### Table of Fermi velocity, density of states near the Fermi level and lattice parameter a for crystals with the Heusler structure that contain silver

Here we collect calculated Fermi velocity, density of states near the Fermi level and lattice parameter a for 7 crystals with the Heusler structure that contain silver. The calculations used PBEsol and were run in GPAW 26.7.0.

| crystal | mean Fermi velocity (×10⁵ m/s) | DOS within 0.2 eV of the Fermi level (states/eV per atom) | a (Å) |
|---|---|---|---|
| CaZn2Ag | 6.54 | 0.494 | 6.64 |
| ZnAg2Sn | 10.86 | 0.328 | 6.63 |
| LiCdAg2 | 11.88 | 0.299 | 6.46 |
| LiGa2Ag | 11.63 | 0.291 | 6.32 |
| LiZn2Ag | 12.52 | 0.254 | 6.14 |
| Cu2AgSn | 12.10 | 0.219 | 6.26 |
| Zn2CdAg | 15.77 | 0.178 | 6.35 |

Crystals with a higher density of states near the Fermi level mostly have a larger lattice parameter a as well, though this is a tendency and not a strict rule. The trend does not hold for LiZn2Ag and Zn2CdAg. The density of states near the Fermi level is 0.254 states/eV per atom for LiZn2Ag and 0.178 states/eV per atom for Zn2CdAg, while the lattice parameter a is 6.14 Å and 6.35 Å respectively, so the lattice parameter a of LiZn2Ag is smaller. Averaged over the 3 crystals that contain lithium, the lattice parameter a is 6.31 Å. For the remaining crystals the mean is 6.47 Å. Of all the crystals listed, CaZn2Ag has the largest lattice parameter a, at 6.64 Å. The smallest value belongs to LiZn2Ag, at 6.14 Å.